# Calculated maximum zone-centre phonon frequency without LO shift and Debye temperature for crystals that contain hafnium

The table below lists the maximum zone-centre phonon frequency without LO shift and Debye temperature of 11 crystals that contain hafnium, all calculated with PET-MAD-S 1.6 in UPET. Keep in mind that these calculations cannot show whether every one of these crystals can be made. Some are only known on paper.

```
crystal     structure  max. phonon at Γ, no LO shift (cm⁻¹)  elastic Debye temperature (K)
HfGeN2           C2/m                                822.25                         424.28
HfTaNb2N4       P-6m2                                686.52                         594.41
ZrHfTaSi           Pm                                421.06                         264.65
HfTiTe4            Pc                                216.05                         204.42
Hf8C5            R-3m                                639.43                         407.65
Hf2TiSi3        P-3m1                                405.37                         318.75
Hf4NbN5        I4/mmm                                572.05                         425.32
Hf6C5            C2/m                                658.71                         471.45
Hf2Te3Se           Pm                                196.51                         146.89
Hf4CN2          I-4m2                                567.94                         459.34
HfNb2Mo3N6       P3m1                                552.16                         659.51
```

HfGeN2 comes out with the highest maximum zone-centre phonon frequency without LO shift in the table, 822.25 cm⁻¹, while Hf2Te3Se has the lowest, 196.51 cm⁻¹. Crystals with a higher maximum zone-centre phonon frequency without LO shift mostly also have a higher Debye temperature. One case that goes against this is HfGeN2 compared with HfNb2Mo3N6. With a maximum zone-centre phonon frequency without LO shift of 822.25 cm⁻¹ against 552.16 cm⁻¹, HfGeN2 has the higher maximum zone-centre phonon frequency without LO shift, but its Debye temperature of 424.28 K is lower than the 659.51 K of HfNb2Mo3N6. We split the table into the 5 crystals that contain nitrogen and the others. The mean maximum zone-centre phonon frequency without LO shift is 640.18 cm⁻¹ for the first group and 422.86 cm⁻¹ for the second.